### Computed electron affinity and band gap of films that contain aluminium

For 6 films that contain aluminium, electron affinity and band gap were calculated with optB86b-vdW in VASP and are tabulated below. The calculations use structures previously relaxed with r2SCAN.

| crystal | crystal structure | film | electron affinity (eV) | band gap (eV) |
|---|---|---|---|---|
| AlInP2(100) | P-4m2 | 18.0 Å | 4.332 | 1.09 |
| AlGa2As3(11-20) | P3m1 | 10.0 Å | 4.381 | 0.80 |
| AlN(10-10) | wurtzite | 13.6 Å | 3.098 | 2.68 |
| GaAlN2(11-20) | R3m | 9.4 Å | 3.791 | 2.02 |
| Al2BAsP2(100) | I-4m2 | 3.6 Å | 3.563 | 1.67 |
| AlGaPN(11-20) | P3m1 | 8.7 Å | 4.416 | 0.71 |

Crystals with a larger electron affinity mostly have a smaller band gap. GaAlN2(11-20) and Al2BAsP2(100) run against this trend. The electron affinity of GaAlN2(11-20) is larger (3.791 eV against 3.563 eV), but its band gap is larger (2.02 eV against 1.67 eV). Among these crystals, AlGaPN(11-20) shows the largest electron affinity and AlN(10-10) the smallest, with 4.416 eV and 3.098 eV. The mean electron affinity is 4.196 eV for the 3 crystals that contain gallium and 3.664 eV for all others.